The table below lists the distance to the site's neighbours, change in volume per atom and substitution energy of 8 point defects in crystals that contain germanium, all calculated with PET-MAD-S 1.6 in UPET.

| crystal | crystal structure | defect | mean distance to neighbours (Å) | change in volume (%) | substitution energy (eV) |
|---|---|---|---|---|---|
| Si4Ge3C | P-43m | P-doped, cell of 32 atoms | 2.269 | 1.31 | 0.286 |
| Si2GeC | R3m | B-doped, cell of 32 atoms | 2.049 | 1.13 | −0.525 |
| Nb3Ge | Pm-3n | Al-doped, cell of 32 atoms | 2.892 | 0.25 | 0.340 |
| Al6Ge5 | R-3c | Si-doped, cell of 44 atoms | 2.540 | −0.19 | 0.741 |
| Si13Ge3 | Cm | P-doped, cell of 32 atoms | 2.383 | −0.42 | 0.117 |
| SiGe3 | P3m1 | P-doped, cell of 36 atoms | 2.378 | −0.54 | 0.326 |
| Si4GeC3 | P-43m | B-doped, cell of 64 atoms | 1.866 | −1.10 | 1.075 |
| ThGeTe | I4/mmm | P-doped, cell of 30 atoms | 3.435 | −1.57 | 0.846 |

Of all the entries, B-doped Si4GeC3 shows the highest substitution energy (1.075 eV) and B-doped Si2GeC the lowest (−0.525 eV). There is a general tendency for the substitution energy to be lower where the change in volume per atom is larger, with some exceptions. One pair that goes against the trend is Al-doped Nb3Ge and P-doped Si13Ge3. The change in volume per atom is 0.25 % for Al-doped Nb3Ge and −0.42 % for P-doped Si13Ge3, while the substitution energy is 0.340 eV and 0.117 eV, so the substitution energy of Al-doped Nb3Ge is higher despite its larger change in volume per atom. Si-doped Al6Ge5 versus P-doped SiGe3 breaks the pattern too. Although Si-doped Al6Ge5 is the one with the larger change in volume per atom (−0.19 %, where P-doped SiGe3 has −0.54 %), its substitution energy is higher, with 0.741 eV for Si-doped Al6Ge5 compared with 0.326 eV for P-doped SiGe3. For all of these, the defects are neutral and the energies are referenced to atoms exchanged with the pure elements.